**Copper vacancies: outward shift of the neighbours, maximum atomic spin moment and maximum shift of a host atom**

Listed below are 6 copper vacancies. Their outward shift of the neighbours, maximum atomic spin moment and maximum shift of a host atom were calculated in VASP with PBEsol.

| crystal | crystal structure | defect | mean outward shift of neighbours (Å) | max. spin moment of an atom (μB) | max. shift of a host atom (Å) |
|---|---|---|---|---|---|
| CoCuAg2 | Cm | Cu vacancy (next to 5 Ag, 2 Co and 5 Cu), cell of 23 atoms | -0.039 | 1.742 | 0.17 |
| CoCu | R-3m | Cu vacancy, cell of 31 atoms | -0.038 | 1.608 | 0.05 |
| NiCuPt | half-Heusler | Cu vacancy, cell of 23 atoms | -0.235 | 0.696 | 0.67 |
| Al2CoCu | P4/mmm | Cu vacancy, cell of 31 atoms | -0.020 | 0.352 | 0.05 |
| Cu2PtWO6 | R-3 | Cu vacancy, cell of 39 atoms | 0.097 | 0.220 | 0.10 |
| Ni2CuO4 | spinel | Cu vacancy, cell of 27 atoms | 0.066 | 0.003 | 0.07 |

Crystals with a larger outward shift of the neighbours mostly have a smaller maximum atomic spin moment. For the Cu vacancy in CoCuAg2 the outward shift of the neighbours is larger than for the Cu vacancy in NiCuPt (-0.039 Å, -0.235 Å), but the maximum atomic spin moment is larger (1.742 μB, 0.696 μB). The Cu vacancy in Cu2PtWO6 tops the table in outward shift of the neighbours with 0.097 Å, and the Cu vacancy in NiCuPt comes last with -0.235 Å.